## Change in volume per atom and distance to the site's neighbours in germanium-doped crystals that contain indium

For 15 germanium-doped crystals that contain indium, the change in volume per atom and distance to the site's neighbours were calculated with MACE-MPA-0 using MACE 0.3.16, and the results are collected in the following table.

| crystal | crystal structure | defect | change in volume (%) | mean distance to neighbours (Å) |
|---|---|---|---|---|
| GaInO3 | R3c | Ge-doped, cell of 40 atoms | 0.268 | 1.97 |
| Al2Ga3InN6 | P3m1 | Ge-doped, cell of 36 atoms | 4.211 | 2.36 |
| In2CuO4 | spinel | Ge-doped, cell of 28 atoms | -1.400 | 1.97 |
| InAlSb2 | P3m1 | Ge-doped, −1% biaxial strain in the (0001) plane, cell of 36 atoms | 0.105 | 2.73 |
| Al3In2Sb5 | R3m | Ge-doped, cell of 30 atoms | -1.106 | 2.71 |
| GaIn3Sb3P | Pmm2 | Ge-doped, cell of 32 atoms | 0.517 | 2.74 |
| Ga3InP4 | Amm2 | Ge-doped, cell of 32 atoms | 0.669 | 2.46 |
| CuInS2 | I-42d | Ge-doped, cell of 32 atoms | 0.607 | 2.49 |
| Al5In2P7 | R3m | Ge-doped, cell of 42 atoms | 0.648 | 2.50 |
| LiIn3 | Cu3Au type | Ge-doped, cell of 32 atoms | -1.044 | 3.17 |
| GaInAsN | P3m1 | Ge-doped, +2.4% biaxial strain in the (0001) plane, cell of 36 atoms | 1.874 | 2.54 |
| MgAlInO4 | Imma | Ge-doped, cell of 28 atoms | -3.372 | 1.96 |
| AlIn2As3 | P3m1 | Ge-doped, cell of 24 atoms | 1.492 | 2.64 |
| Ga3InB2P6 | P3m1 | Ge-doped, cell of 36 atoms | -0.317 | 2.33 |
| Ga5InAs6 | Pm | Ge-doped, cell of 48 atoms | 0.191 | 2.45 |

The change in volume per atom ranges from -3.372 % for Ge-doped MgAlInO4 to 4.211 % for Ge-doped Al2Ga3InN6. Sorting the crystals by distance to the site's neighbours reveals no consistent pattern in their change in volume per atom. Averaged over the 3 crystals that contain oxygen, the change in volume per atom is -1.501 %. For the remaining crystals the mean is 0.654 %. Little separates Ge-doped Al2Ga3InN6 and Ge-doped Ga3InB2P6 in distance to the site's neighbours (2.36 Å and 2.33 Å), but their change in volume per atom clearly differs, at 4.211 % and -0.317 % respectively.